### Crystals of space group I4_1/amd: band gaps

Here we have calculated the band gaps for 10 crystals of space group I4_1/amd, using HSE06@PBE as the method and GPAW as the program, and collected the results in a table. The geometry of each crystal was taken from a previous relaxation, which used PBEsol as its method. We should keep in mind that the mean atomic mass is fixed by the formula and is therefore not a calculated result.

\begin{tabular}{lrr}
\hline
crystal & band gap (eV) & mean atomic mass (u) \\
\hline
BaAg2O2 & 3.11 & 77.01 \\
SnO2 & 3.25 & 50.24 \\
NaAlS2 & 3.08 & 28.52 \\
YAlN2 & 2.30 & 35.98 \\
MgZnO2 & 3.78 & 30.42 \\
LiInO2 & 3.33 & 38.44 \\
NbBO4 & 4.86 & 27.95 \\
CsReS4 & 1.70 & 74.56 \\
Li3AlN2 & 1.44 & 12.64 \\
YInN2 & 2.17 & 57.94 \\
\hline
\end{tabular}

Knowing the band gap of a crystal in this table does not tell us much about its mean atomic mass, since the two show no clear relation here. The mean band gap is 3.67 eV for the 5 crystals that contain oxygen and 2.14 eV for the crystals that remain.